The minimum direct gaps of 8 crystals that contain silicon were computed in GPAW 26.7.0 at the PBE0@PBE level and are listed here. The geometries used here were relaxed with PBEsol in an earlier step. Unlike the other columns, the mean atomic mass follows directly from the formula.

```
crystal            minimum direct gap (eV)  mean atomic mass (u)
SiO2 (rutile)                         8.26                 20.03
SiGeO4 (I-4m2)                        6.84                 27.45
Si3N4 (P6_3/m)                        6.74                 20.04
SiGe3O8 (Immm)                        4.93                 31.16
SnSiO4 (Pmn2_1)                       4.61                 35.13
HfSiO4 (Cmmm)                         4.51                 45.10
ZrSi2GeO8 (I-4m2)                     3.96                 29.00
SiPbO4 (I-4m2)                        2.93                 49.88
```

Crystals with a higher mean atomic mass mostly have a smaller minimum direct gap. SnSiO4 and ZrSi2GeO8 run against this tendency: SnSiO4 has the higher mean atomic mass (35.13 u against 29.00 u), yet its minimum direct gap is larger, 4.61 eV against 3.96 eV. The largest minimum direct gap in the table belongs to SiO2, at 8.26 eV, and the smallest to SiPbO4, at 2.93 eV.